The table gives calculated maximum shift of a host atom and outward shift of the neighbours for 9 point defects in crystals that contain oxygen. The calculations were done in SevenNet 0.13.0 at the SevenNet-l3i5 level.

```
crystal    crystal structure                                                                 defect  max. shift of a host atom (Å)  mean outward shift of neighbours (Å)
NaMgBO3                 C2/c                                           Na vacancy, cell of 35 atoms                          0.109                                  0.06
SiGeN2O                   Cm  Ge vacancy, −1.5% biaxial strain in the (001) plane, cell of 34 atoms                          0.208                                  0.08
SiGeO4                  Pmmm                             Si vacancy (site 1 of 2), cell of 35 atoms                          0.218                                  0.15
Al4SiO8                 C2/m                             Al vacancy (4-fold site), cell of 25 atoms                          0.183                                  0.14
Zn2SiO4                I-42d                                           Zn vacancy, cell of 27 atoms                          0.135                                  0.11
Mg2ZnO3                 C2/m                             Mg vacancy (site 1 of 2), cell of 23 atoms                          0.142                                  0.13
HfGeSn2O8               Imm2                              O vacancy (site 2 of 4), cell of 35 atoms                          0.353                                  0.00
CdFeO2                  R-3m                                    Cd-on-Fe antisite, cell of 28 atoms                          0.126                                  0.11
MgGeO3                   R-3                                            O vacancy, cell of 39 atoms                          0.460                                  0.01
```

Looking at the maximum shift of a host atom, the two ends are the O vacancy in MgGeO3 (0.460 Å) and the Na vacancy in NaMgBO3 (0.109 Å). We looked for a link between the maximum shift of a host atom and the outward shift of the neighbours, but in this table there is no clear one. We split the table into the 4 crystals that contain germanium and the others. The mean maximum shift of a host atom is 0.310 Å for the first group and 0.139 Å for the second.